Mean nearest-neighbour distance, density and band gap across a set of crystals of space group Pmma that contain oxygen

Calculated with PBEsol in GPAW 26.7.0, the mean nearest-neighbour distance, density and band gap of 6 crystals of space group Pmma that contain oxygen are collected in the table below. From the formula alone follows the mean atomic mass, which is therefore not a calculated quantity.

```
crystal    mean nearest-neighbour distance (Å)  density (g/cm³)  band gap (eV)  mean atomic mass (u)
ZrTiO4                                  1.9822            4.419           2.06                 33.85
BaSrTi2O6                               2.1224            5.652           1.79                 41.67
LaTiNO2                                 2.0721            6.383           0.73                 46.56
ZnCdSnO4                                2.0280            6.698           0.50                 51.50
WGeO5                                   1.8392            6.588           0.20                 48.07
TaFePb2O6                               2.1008            9.825           0.00                 74.72
```

Of all entries, TaFePb2O6 shows the highest density and ZrTiO4 the lowest, with 9.825 g/cm³ and 4.419 g/cm³ respectively. If the table is ordered by mean atomic mass, it is also ordered by density. The 3 crystals that contain titanium have a mean density of 5.485 g/cm³, the others one of 7.704 g/cm³.